Below are band gaps for 6 crystals that contain sulfur, as obtained from calculations with PW91 in SIESTA. The crystal structures were relaxed with PBE beforehand. Mean atomic masses are derived from the formulas, not from the calculations.

```
crystal          band gap (eV)  mean atomic mass (u)
Zn5CdS6 (Cm)             1.946                 52.64
LaCuSO (P4/nmm)          1.778                 62.63
PbS (rock salt)          0.539                119.63
LaAgSO (P3m1)            0.260                 73.71
Ge2Bi2Te4S (Cm)          0.205                122.85
GaCuS2 (Pmn2_1)          0.000                 49.35
```

In this table, mean atomic mass and band gap appear unrelated. Of all entries, Zn5CdS6 shows the largest band gap (1.946 eV) and GaCuS2 the smallest (0.000 eV). PW91 usually underestimates band gaps relative to measurement.